We calculated the minimum optical phonon frequency and formation energy of 12 crystals of space group I4/mmm with PBEsol in VASP, and the results are listed below.

```
crystal,min. optical phonon at Γ (cm⁻¹),formation energy (eV/atom)
Pb3Te2Se,-29.27,-0.41
Sn3TeSe2,-27.66,-0.37
InAuSn,11.05,-0.10
Cd3Te2Se,23.31,-0.31
GaPb2,35.36,0.05
SrPd2P2,90.22,-0.89
K2NiO2,91.02,-1.17
Zr2Au,91.85,-0.44
NiAg2,109.91,0.18
Mg2CdO3,131.94,-2.13
RbN2,166.33,-0.21
VNi3,214.02,-0.27
```

For these crystals, the minimum optical phonon frequency and the formation energy appear to vary independently of each other. In this table a negative phonon frequency stands for an imaginary one, which means the structure is not stable in this form.